# Calculated densities of crystals that contain nitrogen

Listed here are 13 crystals that contain nitrogen together with their densities, which were computed with r2SCAN using VASP 6.6.1. The mean atomic mass is fixed by the formula of each crystal and is therefore not a calculated quantity.

```
crystal       structure  density (g/cm³)  mean atomic mass (u)
Ti2NbW3N6          P3m1             11.3                 68.68
Al2In2AsN3         P3m1              5.3                 50.07
TaVCN              P31m             10.6                 64.48
ScAlN2           P4/mmm              4.1                 24.99
ScAl4Ga3N8           Cm              4.4                 29.63
TiNb4N5            C2/m              7.7                 48.95
Sr2CrN3             P-1              4.8                 44.88
HfTi2Nb2C2N3       Imm2              8.2                 52.61
Zr3Ti3C2N4           Cm              6.2                 41.44
YSc2AlN4           R-3m              4.8                 32.73
BeSiN2            P-6m2              2.8                 16.28
Sc2Ga2InN5          R3m              6.3                 41.42
ScGaN2             R-3m              5.7                 35.67
```

The density is highest for Ti2NbW3N6, at 11.3 g/cm³, and lowest for BeSiN2, at 2.8 g/cm³. There is a general tendency for the density to be higher in crystals whose mean atomic mass is higher. The tendency does not hold for every pair. Al2In2AsN3 has the higher mean atomic mass (50.07 u against 41.42 u for Sc2Ga2InN5), yet its density of 5.3 g/cm³ is lower than that of Sc2Ga2InN5, at 6.3 g/cm³. Because density is mean atomic mass divided by volume per atom, the heavier atoms of Al2In2AsN3 are more than offset by its larger volume per atom, 15.7 Å³ against 10.9 Å³ for Sc2Ga2InN5, making Al2In2AsN3 the less dense of the two. Averaged over the 3 entries that contain niobium, the density is 9.1 g/cm³, compared with 5.5 g/cm³ for the rest.